**Maximum zone-centre phonon frequency without LO shift and volume per atom for a set of crystals of space group R3m that contain phosphorus**

PBE calculations in GPAW 26.7.0 gave the maximum zone-centre phonon frequency without LO shift and volume per atom listed here for 9 crystals of space group R3m that contain phosphorus.

```
crystal  max. phonon at Γ, no LO shift (cm⁻¹)  volume per atom (Å³)
K4BeAsP                                810.20                33.693
Al2PN                                  628.72                15.358
AlSbP2                                 472.35                26.746
Al2AsP                                 410.67                22.215
AlInP2                                 409.66                23.471
AlInAsP                                364.51                24.844
AlGaSbP                                363.63                25.207
Ga2AsP                                 344.34                22.600
In2AsP                                 291.40                27.813
```

Of all entries, K4BeAsP has the highest maximum zone-centre phonon frequency without LO shift, at 810.20 cm⁻¹, while In2AsP has the lowest, at 291.40 cm⁻¹. Sorting by maximum zone-centre phonon frequency without LO shift gives no clear order in volume per atom.

For the 3 crystals that contain indium, the maximum zone-centre phonon frequency without LO shift averages 355.19 cm⁻¹. For the others it averages 504.99 cm⁻¹. Down one group (Al2AsP 410.67 cm⁻¹, Ga2AsP 344.34 cm⁻¹, In2AsP 291.40 cm⁻¹), the maximum zone-centre phonon frequency without LO shift decreases at every step.

With PBE, volumes usually come out slightly above measured ones, densities slightly below. Calculations of this kind leave open whether all these crystals can be made. Some are known only on paper.